Calculated formation energies for crystals that contain carbon

PBE+D3(BJ) calculations in VASP supply the formation energies for the 10 crystals that contain carbon of this table. No calculation is needed for the mean atomic mass, which the formula fixes.

```
crystal    structure  formation energy (eV/atom)  mean atomic mass (u)
SnC7           P-6m2                        2.25                 25.35
Ti2CS2        I4/mmm                       −0.78                 34.37
PbC7           P-6m2                        2.78                 36.41
Ge3SnC4         P3m1                        1.01                 48.08
Ca4CI4        I4/mmm                       −1.18                 75.55
GaBiCS           R3m                        0.17                 80.69
In4TeSeC2        R3m                        0.44                 86.23
Ba2C            R-3m                        0.50                 95.56
HfSi2Te8C       P3m1                        0.72                105.62
GePb2C          P3m1                        1.06                124.76
```

The formation energy and the mean atomic mass vary here without a clear connection. At 2.78 eV/atom, the formation energy of PbC7 is the highest in the table. That of Ca4CI4, at −1.18 eV/atom, is the lowest.